For this exercise, 7 crystals of space group Fm-3m that contain oxygen were calculated with r2SCAN in VASP 6.6.1, and the table gives their effective hole mass, lattice parameter a, effective electron mass and band gap.

```
crystal    hole mass (mₑ)   a (Å)  electron mass (mₑ)  band gap (eV)
Ca6GeO8               1.5   9.427                 0.4            3.2
Ba2BiSbO6             0.6   8.581                 0.3            2.2
ScTaSn2O6             0.4   8.116                 0.3            2.2
ZrTiSn2O6             0.4   8.062                 0.3            2.1
MgWPb2O6              0.5   7.976                 1.0            2.8
Na6AgAuO2             0.6   9.119                 0.2            1.0
Ba6GeO8               1.2  10.656                 0.4            1.1
```

If we order the crystals by lattice parameter a, the effective hole mass mostly increases along the list as well. A case that runs against it is ScTaSn2O6, whose lattice parameter a of 8.116 Å exceeds the 7.976 Å of MgWPb2O6, while its effective hole mass of 0.4 mₑ is smaller than the value for MgWPb2O6, 0.5 mₑ. The largest lattice parameter a in the table is that of Ba6GeO8, at 10.656 Å. At the other end stands MgWPb2O6, with 7.976 Å.